Table of electron affinity, ionisation energy, surface energy and mean nearest-neighbour distance for films that contain sulfur

The table below lists the electron affinity, ionisation energy, surface energy and mean nearest-neighbour distance of 17 films that contain sulfur. All values were calculated with HSE06 in the unnamed code.

| crystal | crystal structure | film | electron affinity (eV) | ionisation energy (eV) | surface energy (J/m²) | mean nearest-neighbour distance (Å) |
|---|---|---|---|---|---|---|
| CaCu2S2(11-20) | P-3m1 | 15.4 Å | 2.363 | 4.64 | 0.6 | 2.437 |
| YS2(010) | C2/m | 4.3 Å | 2.966 | 6.02 | 0.6 | 2.416 |
| Bi2SO2(100) | Pnnm | 3.8 Å | 2.980 | 5.53 | 0.3 | 2.230 |
| BaTiS4(001) | C2/c | 5.6 Å | 3.117 | 5.72 | 0.2 | 2.300 |
| Cu2SiS3(100) | Cmc2_1 | 5.4 Å | 3.250 | 5.97 | 0.2 | 2.159 |
| GaAg2BS4(100) | I-4 | 5.5 Å | 3.326 | 5.91 | 0.5 | 2.092 |
| Zn2Cd2SeS3(11-20) | R3m | 4.0 Å | 3.337 | 6.61 | 0.3 | 2.353 |
| Mg2InCuS4(100) | I-42m | 14.0 Å | 3.492 | 5.77 | 1.1 | 2.394 |
| Sc2TeS2(010) | Immm | 7.6 Å | 3.813 | 5.83 | 0.4 | 2.581 |
| ZnCd2Hg2S5(010) | Cm | 6.1 Å | 3.974 | 6.32 | 0.4 | 2.416 |
| MgHgS2(010) | Cm | 10.3 Å | 3.986 | 6.61 | 0.4 | 2.436 |
| Ag2GeTeS2(100) | Imm2 | 8.3 Å | 4.039 | 6.05 | 0.2 | 2.355 |
| CdHg2Se2S(100) | Cmc2_1 | 6.4 Å | 4.081 | 6.37 | 0.2 | 2.569 |
| Ag3AsS4(100) | Pmn2_1 | 11.6 Å | 4.087 | 6.37 | 0.2 | 2.300 |
| Ag2SnSeS2(100) | Cmc2_1 | 18.3 Å | 4.321 | 5.87 | 0.1 | 2.443 |
| AlAgHg2S4(100) | I-42m | 8.6 Å | 4.458 | 6.92 | 0.3 | 2.318 |
| In2S3(10-10) | R-3c | 7.6 Å | 4.537 | 7.06 | 0.2 | 2.467 |

The electron affinity and the ionisation energy tend to go together here. Where the electron affinity is larger, the ionisation energy is mostly higher as well. Ag2SnSeS2(100) and Zn2Cd2SeS3(11-20) show an exception. The electron affinity is larger for Ag2SnSeS2(100) (4.321 eV, against 3.337 eV for Zn2Cd2SeS3(11-20)), yet the ionisation energy of Ag2SnSeS2(100) is lower: 5.87 eV against 6.61 eV.

Mg2InCuS4(100) and YS2(010) likewise go against the tendency. Of the two, Mg2InCuS4(100) has the larger electron affinity (3.492 eV, compared with 2.966 eV for YS2(010)), and still its ionisation energy of 5.77 eV is lower than the 6.02 eV of YS2(010). The electron affinity ranges from 2.363 eV for CaCu2S2(11-20) to 4.537 eV for In2S3(10-10).